## Computed density, mean nearest-neighbour distance and band gap of crystals that contain lithium

The table lists the density, mean nearest-neighbour distance and band gap of 13 crystals that contain lithium, calculated with r2SCAN in VASP.

```
crystal	structure	density (g/cm³)	mean nearest-neighbour distance (Å)	band gap (eV)
LiInAg2	Heusler	7.9	2.847	0.000
LiAl3	P6_3/mmc	2.3	2.814	0.000
LiBiSe3	R-3c	5.9	2.542	0.000
Li2TlSe2	I4/mmm	5.6	2.752	0.000
LiHgCl3	cubic perovskite	3.6	2.842	0.000
LiAsSe2	C2/m	4.4	2.483	0.490
NaLiSe2	P-3m1	3.5	2.657	0.671
LiVPO5	C2/m	2.7	1.639	0.757
LiScPb2O6	P-31m	7.3	2.087	1.874
Li2HgI4	I-4	4.6	2.777	2.470
Li6VCl8	Fm-3m	2.3	2.519	2.586
NaLi3Ta4O12	R32	7.3	1.999	3.618
KLiNb2O6	C2	3.9	2.025	4.032
```

The largest and smallest values of mean nearest-neighbour distance are found for LiInAg2 (2.847 Å) and LiVPO5 (1.639 Å) respectively. Ranked by mean nearest-neighbour distance, the crystals largely fall in the reverse order in band gap, but the match is not exact. Li2HgI4 is an exception to this: its mean nearest-neighbour distance is larger than that of LiAsSe2 (2.777 Å against 2.483 Å), yet its band gap is larger (2.470 eV against 0.490 eV). The mean nearest-neighbour distance is almost equal for Li2TlSe2 and Li2HgI4, at 2.752 Å and 2.777 Å. Their band gap differs clearly, with 0.000 eV against 2.470 eV.